The table below lists the formation energy, minimum optical phonon frequency, lattice parameter a and maximum zone-centre phonon frequency without LO shift of 9 crystals of space group R3m that contain chlorine, all calculated with PET-OMat-S+D3(BJ) in UPET 0.3.1.

\begin{tabular}{lrrrr}
\hline
crystal & formation energy (eV/atom) & min. optical phonon at Γ (cm⁻¹) & a (Å) & max. phonon at Γ, no LO shift (cm⁻¹) \\
\hline
LiInNCl & -0.816 & 39 & 3.47 & 471.87 \\
LiYNCl & -1.788 & 120 & 3.51 & 451.86 \\
Zr2BrN2Cl & -1.980 & 95 & 3.62 & 611.24 \\
NiICl & -0.604 & 111 & 3.69 & 237.63 \\
LaNbN2Cl2 & -1.605 & 104 & 3.78 & 787.37 \\
LiAgCl2 & -1.302 & 30 & 3.94 & 368.29 \\
Mg2PCl & -0.912 & 64 & 4.23 & 397.72 \\
NaAgCl2 & -1.249 & 11 & 4.32 & 231.75 \\
Cd2AsCl & -0.389 & 27 & 4.46 & 214.38 \\
\hline
\end{tabular}

Where the maximum zone-centre phonon frequency without LO shift is higher, the lattice parameter a is usually smaller. The comparison of LaNbN2Cl2 with LiYNCl goes against the trend. With 787.37 cm⁻¹ to 451.86 cm⁻¹, LaNbN2Cl2 has the higher maximum zone-centre phonon frequency without LO shift, but with 3.78 Å to 3.51 Å, its lattice parameter a is the larger of the two. Of all the crystals here, Cd2AsCl has the largest lattice parameter a, at 4.46 Å, and LiInNCl the smallest lattice parameter a, at 3.47 Å.